Films that contain arsenic: ionisation energy, electron affinity and minimum direct gap

Listed are 7 films that contain arsenic together with their ionisation energy, electron affinity and minimum direct gap. The values were calculated in GPAW with HSE06@PBE. Relaxation of the crystal structures had been carried out beforehand with PBEsol.

| crystal | crystal structure | film | ionisation energy (eV) | electron affinity (eV) | minimum direct gap (eV) |
|---|---|---|---|---|---|
| Al2GaAsP2(11-20) | P3m1 | 5.9 Å | 5.90 | 4.88 | 1.14 |
| Al2Ga3AsP4(010) | Cm | 7.8 Å | 5.89 | 3.94 | 2.24 |
| Al2AsP(010) | Pmc2_1 | 6.8 Å | 5.76 | 3.63 | 2.35 |
| Al2GaAs2P(100) | Imm2 | 5.9 Å | 5.73 | 4.84 | 1.25 |
| In2AsP(11-20) | P3m1 | 6.3 Å | 5.70 | 4.02 | 1.94 |
| AlGaAg2As2I2(100) | C2 | 6.1 Å | 5.17 | 3.36 | 2.11 |
| Ga5Sb4As(100) | I-4 | 19.0 Å | 5.02 | 3.90 | 1.29 |

- Taken as a whole, the data suggest that a larger electron affinity is usually accompanied by a smaller minimum direct gap.
- An exception is Al2Ga3AsP4(010) compared with AlGaAg2As2I2(100): its electron affinity is larger, 3.94 eV against 3.36 eV, yet its minimum direct gap, 2.24 eV, is larger than the 2.11 eV of AlGaAg2As2I2(100).
- Al2Ga3AsP4(010) and Ga5Sb4As(100) have nearly the same electron affinity, 3.94 eV and 3.90 eV, yet differ clearly in minimum direct gap, with 2.24 eV against 1.29 eV.